The following table contains the mean nearest-neighbour distance and net spin moment per atom of 11 films that contain cobalt. None of the values are measured. They were obtained from calculations with PBEsol in Quantum ESPRESSO.

| crystal | crystal structure | film | mean nearest-neighbour distance (Å) | net moment per atom (μB) |
|---|---|---|---|---|
| FeCo3(111) | Cu3Au type | 8.0 Å | 2.424 | 1.9 |
| FeCo2Ni(110) | P4/mmm | 3.5 Å | 2.340 | 1.8 |
| Co6Pd(100) | C2/m | 3.9 Å | 2.325 | 1.6 |
| Co3Ag(100) | Pmmn | 4.1 Å | 2.395 | 1.4 |
| CoNi2(0001) | P-3m1 | 18.0 Å | 2.432 | 1.0 |
| MnBe2Co(110) | Heusler | 7.4 Å | 2.268 | 0.9 |
| CoCu(11-20) | WC type | 8.6 Å | 2.368 | 0.8 |
| Co2Cu3(001) | Immm | 18.4 Å | 2.411 | 0.7 |
| AlCoPt(100) | I4mm | 5.5 Å | 2.387 | 0.6 |
| MgCoF4(010) | Cmmm | 6.6 Å | 1.948 | 0.5 |
| AlCoCuW(110) | P4mm | 5.9 Å | 2.424 | 0.2 |

In this table, the mean nearest-neighbour distance and the net spin moment per atom show no clear relation to each other. Of the crystals listed, 3 contain copper. Their mean net spin moment per atom is 0.6 μB, while the mean for all others is 1.2 μB.